Reading a table of shear modulus, density and Poisson's ratio for crystals that contain iodine

Each row of the table is one of 7 crystals that contain iodine, and the columns give the shear modulus, density and Poisson's ratio. These values were obtained by calculation with SevenNet-0+D3(BJ) in SevenNet 0.13.0.

```
crystal            shear modulus (GPa)  density (g/cm³)  Poisson's ratio
CsRbPtI6 (F-43m)                   4.0             5.53            0.361
Bi2S2ICl (Pmn2_1)                  8.3             6.51            0.335
BiSbS2I2 (Pmn2_1)                  9.0             6.10            0.322
CsSnI2Br (Imma)                    8.0             4.40            0.309
ZrHfI8 (P2)                        5.7             5.57            0.297
ZrPbI2O2 (P4mm)                   21.5             7.07            0.281
SrZrI2O2 (P4mm)                   23.2             5.68            0.247
```

For Poisson's ratio, the table runs from 0.247 for SrZrI2O2 up to 0.361 for CsRbPtI6. As a rough rule, crystals with a higher shear modulus tend to have a lower Poisson's ratio. Bi2S2ICl and ZrHfI8 run against this tendency. Bi2S2ICl has the higher shear modulus of the two (8.3 GPa and 5.7 GPa), while its Poisson's ratio is higher (0.335 and 0.297). Averaged over the 3 crystals that contain zirconium, the Poisson's ratio is 0.275, compared with 0.332 for the remaining crystals.

Calculations like these do not tell us whether all of these crystals can actually be made. Some of them exist only on paper.